The table collects PBE results from SIESTA 5.4.2 for the density and volume per atom of 8 crystals of three elements. Only the mean atomic mass derives from the formula itself, not from the calculations.

```
crystal       structure  density (g/cm³)  mean atomic mass (u)  volume per atom (Å³)
LaInPt            P-62m           10.149                149.60                 24.48
ZnAlPt     half-Heusler            9.040                 95.81                 17.60
Zr4In5Co2          P2/m            7.716                 96.08                 20.68
CdHg5S6              Pm            6.642                108.98                 27.24
SrSnO3           I4/mcm            6.045                 50.87                 13.97
Sn2TeS3            Ima2            4.702                 76.87                 27.14
GaAlN2             P3m1            4.587                 31.18                 11.29
Al4As3N            Amm2            3.611                 43.34                 19.93
```

A higher mean atomic mass largely goes together with a larger volume per atom, though not for every pair of crystals. The tendency does not hold for Zr4In5Co2 and Sn2TeS3. With a mean atomic mass of 96.08 u, Zr4In5Co2 exceeds Sn2TeS3 (76.87 u) in this respect, but its volume per atom of 20.68 Å³ is smaller than that of Sn2TeS3, which is 27.14 Å³. Crystals that contain aluminium, 3 in number, reach a mean volume per atom of 16.27 Å³, while the others reach 22.70 Å³. CdHg5S6 has the largest volume per atom in the table (27.24 Å³), and GaAlN2 has the smallest volume per atom (11.29 Å³).